Table of mean nearest-neighbour distance and density for crystals that contain selenium

The following table holds calculated values of the mean nearest-neighbour distance and density for 16 crystals that contain selenium. The calculations were done with PBEsol in the unnamed code. No calculation was needed for the mean atomic mass, since it follows from the formula.

```
crystal	mean nearest-neighbour distance (Å)	density (g/cm³)	mean atomic mass (u)
CdPbSe2 (P4/mmm)	2.935	7.8	119.39
Sn3SeS2 (Immm)	2.876	5.6	83.20
AgBiSeS (P2/m)	2.773	7.9	106.97
AlGaHgSe2 (C2/m)	2.693	5.7	91.05
In2Ag2Te3Se (Fmm2)	2.663	6.0	113.39
TlAgSe2 (I-42d)	2.619	6.9	117.55
GaInSe3 (P6_3/mmc)	2.580	5.7	84.29
MgZnTeSe (R3m)	2.567	4.5	74.06
ZnSnPbSe4 (I-4)	2.553	5.5	101.02
Zn3Al3Sb2AsSe3 (Cm)	2.472	4.7	69.37
Mg2AlCuSe4 (I-42m)	2.447	4.0	56.88
BeCdTeSe (Pmm2)	2.423	5.5	82.00
NiSe2 (Pnnm)	2.410	7.0	72.21
TaVSe5 (Pm)	2.380	5.4	89.54
NiCuSe2 (P3m1)	2.321	6.5	70.05
Sc4TeSeC2 (R3m)	2.264	3.9	51.30
```

The highest density in the table is found for AgBiSeS (7.9 g/cm³), and the lowest for Sc4TeSeC2 (3.9 g/cm³). The mean atomic mass and the density broadly rise together: the crystals with a higher mean atomic mass mostly have a higher density. Against this tendency, ZnSnPbSe4 has a higher mean atomic mass than NiSe2 (101.02 u against 72.21 u) and still a lower density (5.5 g/cm³ against 7.0 g/cm³). The lower density of ZnSnPbSe4 compared with NiSe2 is explained by the volume per atom, which is 30.36 Å³ for ZnSnPbSe4 and 17.25 Å³ for NiSe2. Since density is mean atomic mass over volume per atom, this more than makes up for the heavier atoms of ZnSnPbSe4. A further exception is found for TaVSe5 and NiCuSe2: TaVSe5 has the higher mean atomic mass (89.54 u against 70.05 u), yet its density is lower than that of NiCuSe2 (5.4 g/cm³ against 6.5 g/cm³). Although the atoms of TaVSe5 are heavier, it is the less dense of the two because they take up more room, with a volume per atom of 27.71 Å³ against 18.02 Å³ for NiCuSe2. Density is the mean atomic mass divided by the volume per atom, so the larger volume outweighs the extra mass.